Films that contain caesium: surface energy and net spin moment per atom

Collected here are 11 films that contain caesium together with their surface energy and net spin moment per atom, as calculated in VASP with PBEsol.

| crystal | crystal structure | film | surface energy (J/m²) | net moment per atom (μB) |
|---|---|---|---|---|
| Cs2IrCl6(111) | Fm-3m | 5.8 Å | 0.1 | 0.111 |
| Cs2ScCoBr6(10-10) | P-3m1 | 6.6 Å | 0.1 | 0.200 |
| CsKMnH6(110) | F-43m | 9.0 Å | 0.2 | 0.333 |
| CsCuBrCl2(100) | Cmcm | 14.5 Å | 0.2 | 0.198 |
| Cs2TiPCl(11-20) | P-6m2 | 6.4 Å | 0.2 | 0.134 |
| CsNdTe2(11-20) | R-3m | 4.6 Å | 0.3 | 0.750 |
| Cs2NaFeF6(110) | Fm-3m | 9.2 Å | 0.4 | 0.500 |
| CsTmS2(11-20) | R-3m | 4.0 Å | 0.4 | 0.500 |
| CsMnP(100) | P4/nmm | 9.5 Å | 0.6 | 0.697 |
| CsFe2As2(101) | I4/mmm | 10.8 Å | 0.9 | 0.482 |
| CsFe2SiAs(100) | I4mm | 3.7 Å | 1.0 | 0.779 |

A mean surface energy of 0.8 J/m² belongs to the 3 crystals that contain iron, and one of 0.3 J/m² to all the others. On the whole, the net spin moment per atom is larger where the surface energy is higher, although the rule is not strict. CsFe2As2(101) and CsNdTe2(11-20) provide a counterexample. The surface energy of CsFe2As2(101) is higher (0.9 J/m² against 0.3 J/m²), but the net spin moment per atom of CsFe2As2(101) is smaller (0.482 μB against 0.750 μB). Cs2TiPCl(11-20) and Cs2ScCoBr6(10-10) likewise break the trend: Cs2TiPCl(11-20) has the higher surface energy (0.2 J/m² against 0.1 J/m²), yet its net spin moment per atom of 0.134 μB is smaller than the 0.200 μB found for Cs2ScCoBr6(10-10).